Degree of spin polarisation near the Fermi level, mean nearest-neighbour distance, net spin moment per atom and density of crystals of space group P6/mmm

For 11 crystals of space group P6/mmm, the degree of spin polarisation near the Fermi level, mean nearest-neighbour distance, net spin moment per atom and density were calculated with PBE in VASP and are given in the table.

```
crystal	degree of spin polarisation (%)	mean nearest-neighbour distance (Å)	net moment per atom (μB)	density (g/cm³)
ScCo3P2	14.02	2.35	0.027	6.3
TiGa2	37.29	2.64	0.146	6.5
LaRu3Pb2	21.75	2.85	0.188	11.0
PrRu3C2	78.45	2.27	0.301	10.2
MgFeB4	0.87	1.95	0.378	4.0
CrB2	41.35	1.90	0.382	5.3
PrCu3C2	71.13	2.27	0.399	8.2
ErZn5	72.18	2.70	0.417	7.8
YCo5	79.36	2.50	1.172	7.7
DyGa2	87.13	2.71	1.586	7.7
GdCo5	78.50	2.50	2.337	9.0
```

Crystals with a higher degree of spin polarisation near the Fermi level tend to have a larger net spin moment per atom. Compared with MgFeB4, TiGa2 goes against the tendency. Its degree of spin polarisation near the Fermi level is higher (37.29 % against 0.87 %), but its net spin moment per atom is smaller (0.146 μB against 0.378 μB). GdCo5 has the largest net spin moment per atom in the set, 2.337 μB, while ScCo3P2 has the smallest net spin moment per atom, 0.027 μB.